## Calculated density and volume per atom of crystals of two elements

We calculated the density and volume per atom of 8 crystals of two elements with rev-vdW-DF2, using VASP 6.6.1, and collected the results in the table. The mean atomic mass column needs no calculation of the crystal. The formula fixes it.

```json
[
  {"crystal": "Hg2Pd (P4/mmm)", "density (g/cm³)": 12.5, "volume per atom (Å³)": 22.54, "mean atomic mass (u)": 169.2},
  {"crystal": "NiPd3 (Cu3Au type)", "density (g/cm³)": 11.2, "volume per atom (Å³)": 13.99, "mean atomic mass (u)": 94.5},
  {"crystal": "CuO (I4/mmm)", "density (g/cm³)": 7.1, "volume per atom (Å³)": 9.37, "mean atomic mass (u)": 39.8},
  {"crystal": "Sn2O3 (Cmcm)", "density (g/cm³)": 6.6, "volume per atom (Å³)": 14.44, "mean atomic mass (u)": 57.1},
  {"crystal": "CdSe (wurtzite)", "density (g/cm³)": 5.5, "volume per atom (Å³)": 29.14, "mean atomic mass (u)": 95.7},
  {"crystal": "GeAs (C2/m)", "density (g/cm³)": 5.2, "volume per atom (Å³)": 23.41, "mean atomic mass (u)": 73.8},
  {"crystal": "AlSb (rock salt)", "density (g/cm³)": 5.2, "volume per atom (Å³)": 23.78, "mean atomic mass (u)": 74.4},
  {"crystal": "SiSe2 (Ibam)", "density (g/cm³)": 3.7, "volume per atom (Å³)": 27.66, "mean atomic mass (u)": 62.0}
]
```

- CdSe has the largest volume per atom, 29.14 Å³, and CuO the smallest, 9.37 Å³.
- Compare the density and volume per atom columns: a higher density tends to go with a smaller volume per atom.
- An exception is Hg2Pd: its density is higher than that of CuO (12.5 g/cm³ against 7.1 g/cm³), yet its volume per atom is larger (22.54 Å³ against 9.37 Å³).
- Density is mean atomic mass over volume per atom. For Hg2Pd the mass is 169.2 u and for CuO it is 39.8 u, so Hg2Pd ends up denser even though its volume per atom is larger.